### Density, elastic constant C11, longitudinal speed of sound and mean nearest-neighbour distance of crystals that contain vanadium

For 10 crystals that contain vanadium we calculated the density, elastic constant C11, longitudinal speed of sound and mean nearest-neighbour distance with PET-MAD-S 1.6, using UPET 0.3.1. The results are collected in the table below.

| crystal | structure | density (g/cm³) | C11 (GPa) | longitudinal speed of sound (km/s) | mean nearest-neighbour distance (Å) |
|---|---|---|---|---|---|
| Sr3V2O8 | R-3m | 4.5 | 125.03 | 5.63 | 1.88 |
| Ta3VO10 | P-4 | 6.7 | 139.03 | 4.32 | 1.79 |
| VAu3 | P4/mmm | 16.1 | 207.44 | 3.35 | 2.77 |
| HfVSiN | R3m | 8.6 | 240.89 | 5.71 | 2.23 |
| Ti3V3Al2C4 | P-3m1 | 4.7 | 313.70 | 8.37 | 2.17 |
| Nb3VC2N2 | P-6m2 | 6.4 | 324.98 | 7.21 | 2.08 |
| V2PC | P4/mmm | 5.2 | 345.22 | 8.26 | 2.25 |
| TaVC2 | P-6 | 9.8 | 386.21 | 6.42 | 2.09 |
| NaLiV2O4 | P-3m1 | 4.6 | 402.73 | 8.35 | 2.04 |
| VN | rock salt | 6.2 | 546.70 | 8.28 | 2.05 |

In most rows, a higher longitudinal speed of sound is paired with a higher elastic constant C11. Treat this as a tendency, not a rule. A counterexample: Ti3V3Al2C4 (longitudinal speed of sound 8.37 km/s, elastic constant C11 313.70 GPa) and TaVC2 (longitudinal speed of sound 6.42 km/s, elastic constant C11 386.21 GPa). The longitudinal speed of sound of Ti3V3Al2C4 is higher, yet its elastic constant C11 is lower.